The table below lists the mean nearest-neighbour distance, density and minimum direct gap of 16 crystals that contain nitrogen, all calculated with PBEsol in Quantum ESPRESSO.

| crystal | structure | mean nearest-neighbour distance (Å) | density (g/cm³) | minimum direct gap (eV) |
|---|---|---|---|---|
| LaGeNO2 | I2_12_12_1 | 2.04 | 7.41 | 0.2 |
| YSc2In3N6 | C2/m | 2.26 | 6.77 | 0.4 |
| AlIn2N3 | Imm2 | 1.98 | 6.10 | 0.5 |
| Y6ScGaN8 | C2/m | 2.34 | 5.91 | 0.6 |
| Al7As2P3N2 | Cm | 2.17 | 3.12 | 0.8 |
| ScAlInN3 | I4mm | 2.08 | 5.83 | 0.9 |
| GaInBN3 | Imm2 | 1.83 | 6.31 | 1.0 |
| Sc6InN7 | R-3m | 2.24 | 5.05 | 1.1 |
| YSc2Al2N5 | R3m | 2.18 | 4.73 | 1.2 |
| Ca4HfN4 | P-1 | 2.21 | 4.42 | 1.3 |
| Y2ScGaN4 | R-3m | 2.28 | 5.90 | 1.3 |
| Sc2AlInN4 | I-4m2 | 2.13 | 5.47 | 1.5 |
| AgCNO | R3m | 1.48 | 4.25 | 1.7 |
| YAl2GaN4 | Cm | 1.94 | 4.48 | 2.7 |
| Al2GaN3 | Imm2 | 1.90 | 4.25 | 3.2 |
| GaAl3N4 | I-42m | 1.90 | 4.01 | 3.3 |

Crystals with a higher density mostly have a smaller minimum direct gap. With a density of 5.47 g/cm³, Sc2AlInN4 outranks Al7As2P3N2 at 3.12 g/cm³. Its minimum direct gap, however, comes out larger: 1.5 eV for Sc2AlInN4 against 0.8 eV for Al7As2P3N2.

Compare Ca4HfN4 and YAl2GaN4: almost equal in density (4.42 g/cm³ and 4.48 g/cm³), they part ways in minimum direct gap (1.3 eV and 2.7 eV). No crystal here has a minimum direct gap above that of GaAl3N4, 3.3 eV, and none falls below that of LaGeNO2, 0.2 eV.